Calculations with SevenNet-l3i5 in SevenNet 0.13.0 provided the mean nearest-neighbour distance and longitudinal speed of sound of the 10 crystals that contain zirconium collected in the following table.

```
crystal	structure	mean nearest-neighbour distance (Å)	longitudinal speed of sound (km/s)
ZrCr3N4	R-3m	2.1090	7.45
Zr2HfSiO8	Pmmm	1.9844	7.37
Ca2Zr2SO5	Pmn2_1	2.1989	6.82
ZrFeP	P-62m	2.4807	6.68
ZrHf2C2N	P-3m1	2.2926	6.26
Zr3P4	I-43d	2.7212	6.22
Ba2ZrPbO6	Fm-3m	2.3012	5.71
Zr3Hf2S10	C2/m	2.5725	5.38
Zr3Hf3AlGe	R-3	2.7775	4.11
ZrCrAgTe4	P2/m	2.8279	2.74
```

The values of the longitudinal speed of sound span the interval between 2.74 km/s, found for ZrCrAgTe4, and 7.45 km/s, found for ZrCr3N4. In general, the mean nearest-neighbour distance tends to be smaller where the longitudinal speed of sound is higher. A counterexample is provided by ZrCr3N4 and Zr2HfSiO8. With a longitudinal speed of sound of 7.45 km/s, ZrCr3N4 exceeds the 7.37 km/s of Zr2HfSiO8 in this respect, yet its mean nearest-neighbour distance is larger: 2.1090 Å, as opposed to 1.9844 Å for Zr2HfSiO8.